**A look at crystals that contain copper through their density, density of states near the Fermi level and volume per atom**

None of the numbers in this table were measured. They are the density, density of states near the Fermi level and volume per atom of 9 crystals that contain copper, computed with PBE in SIESTA 5.4.2. One column is different in kind: the mean atomic mass is simply worked out from the formula of each crystal.

```
crystal              density (g/cm³)  mean atomic mass (u)  DOS within 0.2 eV of the Fermi level (states/eV per atom)  volume per atom (Å³)
ZnCu2SiO4 (P-3m1)              5.294                  35.6                                                        0.4                  11.2
CuAgO4 (Amm2)                  5.986                  39.2                                                        0.8                  10.9
Cu3P (P-3m1)                   7.143                  55.4                                                        0.2                  12.9
Cu3AuSn4 (P2/m)                8.677                 107.8                                                        0.3                  20.6
NiCu7 (Cmmm)                   8.942                  62.9                                                        0.4                  11.7
Al2CuIrRu2 (P4/mmm)           10.528                  85.3                                                        1.0                  13.5
NiCu5AgPt (Pmm2)              10.818                  84.9                                                        0.5                  13.0
Cd2CuAuPb2 (F222)             10.888                 150.0                                                        0.4                  22.9
TaCu (WC type)                13.019                 122.2                                                        0.6                  15.6
```

Of all the crystals in the table, TaCu has the highest density, at 13.019 g/cm³, and ZnCu2SiO4 has the lowest, at 5.294 g/cm³. There is a general tendency in the table for a higher mean atomic mass to go along with a higher density. One exception is Cu3AuSn4. Its mean atomic mass of 107.8 u is higher than the 84.9 u of NiCu5AgPt, but its density, at 8.677 g/cm³, is lower than that of NiCu5AgPt, at 10.818 g/cm³. At first it may seem odd that Cu3AuSn4 is less dense than NiCu5AgPt while having the heavier atoms. The reason is that each atom takes up more room, 20.6 Å³ compared with 13.0 Å³, and that more than offsets the extra mass.